### Results for point defects in crystals that contain antimony: distance to the site's neighbours, density of states near the Fermi level and change in volume per atom

The table lists distance to the site's neighbours, density of states near the Fermi level and change in volume per atom for 11 point defects in crystals that contain antimony, calculated with r2SCAN in VASP.

```
crystal,crystal structure,defect,mean distance to neighbours (Å),DOS within 0.4 eV of the Fermi level (states/eV per atom),change in volume (%)
PtSb2,Pa-3,12.5% Bi,2.7963,0.166,1.575
PdSbSe,P2_13,"Br-doped, cell of 24 atoms",2.7689,0.349,1.369
Ga2In2Sb3As,R3m,"Pb-doped, cell of 32 atoms",2.8990,0.100,1.311
Ag3Sb,Pmm2,8.33% Mg,3.0293,0.296,0.678
GaInSbP,P3m1,11.1% Sn,2.7013,0.170,0.627
GeSb2Te4,R-3m,"Al-doped, cell of 28 atoms",2.8619,0.401,0.606
InSb,I-4m2,"25% Sn, −0.8% biaxial strain in the (001) plane",3.0808,0.374,0.390
Pt7Sb,Fm-3m,12.5% In,2.8229,1.000,-0.106
Ga4Sb3P,P-43m,8.33% Se,2.5926,0.169,-0.333
AuSb2,Pa-3,"Pd-doped, cell of 24 atoms",2.7157,0.405,-1.230
Sb,R-3m,6.25% Au,2.9678,0.382,-5.784
```

In this table, the distance to the site's neighbours and the density of states near the Fermi level are not related in any clear way. A mean distance to the site's neighbours of 2.7310 Å holds for the 3 crystals that contain gallium, compared with 2.8805 Å for the others.